Calculated longitudinal speed of sound and elastic constant C11 of crystals of space group R3 that contain oxygen

Listed below are 15 crystals of space group R3 that contain oxygen together with their longitudinal speed of sound and elastic constant C11. Each value is the result of a PET-OMAD-S calculation performed in UPET.

```
crystal     longitudinal speed of sound (km/s)  C11 (GPa)
Li7NbO6                                    7.5        162
Al3Ga3WO12                                 7.5        335
Li7SbO6                                    7.1        166
MgZnGe2O6                                  7.1        347
Li2MoSnO6                                  6.7        217
MgCdGe2O6                                  6.6        327
Li2TiMoO6                                  6.6        199
Li7TaO6                                    6.6        168
Li2NbVO6                                   6.4        194
Li2ZrMoO6                                  6.4        178
Li7BiO6                                    6.1        155
Na2HfMoO6                                  6.0        225
Sc3Ga3WO12                                 5.9        187
Na2TiWO6                                   5.7        221
Li2NbBiO6                                  5.7        183
```

No clear relation between the elastic constant C11 and the longitudinal speed of sound can be seen in this table.